Calculated density of states near the Fermi level and net spin moment per atom are given for 8 films with (110) faces that contain nickel. The calculations used PBEsol and were run in VASP.

```
crystal,crystal structure,film,DOS within 0.2 eV of the Fermi level (states/eV per atom),net moment per atom (μB)
Ni(110),fcc,13.5 Å,1.748,0.6
NiPd(110),–,"9 Å, Pd at the surface",1.663,0.6
FeNi5(110),Pmmm,6.0 Å,1.423,1.0
Co2Ni(110),I4/mmm,3.4 Å,1.385,1.4
FeNi2(110),I4/mmm,5.2 Å,1.213,1.4
MnCo2Ni2Pt2W(110),–,"8 Å, W at the surface",1.180,0.8
Fe2Ni3Ru(110),P4/mmm,5.3 Å,1.099,1.2
Fe5CoNi4(110),P2/m,8.5 Å,0.979,1.8
```

In general, the net spin moment per atom is smaller where the density of states near the Fermi level is higher. The relation is a tendency, not a rule. The tendency does not hold for Co2Ni(110) compared with MnCo2Ni2Pt2W(110). With a higher density of states near the Fermi level (1.385 states/eV per atom, against 1.180 states/eV per atom for MnCo2Ni2Pt2W(110)), Co2Ni(110) has a larger net spin moment per atom, 1.4 μB against 0.8 μB. The highest density of states near the Fermi level in the table belongs to Ni(110) (1.748 states/eV per atom), the lowest to Fe5CoNi4(110) (0.979 states/eV per atom). Averaged over the 4 crystals that contain iron, the density of states near the Fermi level is 1.179 states/eV per atom, against 1.494 states/eV per atom for the remaining crystals.